The table below lists the density, mean nearest-neighbour distance and formation energy of 9 crystals that contain antimony, as calculated with PBE in VASP. Unlike the other columns, the mean atomic mass is obtained directly from the composition.

| crystal | structure | density (g/cm³) | mean nearest-neighbour distance (Å) | formation energy (eV/atom) | mean atomic mass (u) |
|---|---|---|---|---|---|
| Al2GaIn2Sb5 | Cm | 4.91 | 2.73 | −0.140 | 96.2 |
| AlGa2In2Sb5 | Cm | 5.13 | 2.72 | −0.137 | 100.5 |
| MnPtSb | I-4m2 | 10.11 | 2.71 | −0.321 | 123.9 |
| Ga2In4Sb3As3 | Pmn2_1 | 5.32 | 2.65 | −0.164 | 99.1 |
| GaIn3SbAs3 | Pm | 5.31 | 2.63 | −0.182 | 95.1 |
| Ge2Sb2TeSe2S2 | Cm | 4.90 | 2.59 | −0.162 | 82.0 |
| Ga2In2SbP3 | Amm2 | 4.69 | 2.50 | −0.203 | 73.0 |
| Al2Ga4Sb3P3 | P-4m2 | 4.35 | 2.49 | −0.250 | 65.9 |
| Al5Sb2P3 | R3m | 3.22 | 2.44 | −0.358 | 47.1 |

The lowest formation energy was calculated for Al5Sb2P3, −0.358 eV/atom, whereas AlGa2In2Sb5 reaches the highest formation energy in the set, −0.137 eV/atom. A broad positive relation between formation energy and mean nearest-neighbour distance is observed: a higher formation energy mostly goes with a larger mean nearest-neighbour distance.

This does not hold for Ge2Sb2TeSe2S2 compared with MnPtSb. With a higher formation energy, −0.162 eV/atom versus −0.321 eV/atom, Ge2Sb2TeSe2S2 nonetheless has a smaller mean nearest-neighbour distance, 2.59 Å versus 2.71 Å. Separating the 5 crystals that contain indium from the others gives mean formation energies of −0.165 eV/atom and −0.273 eV/atom, respectively.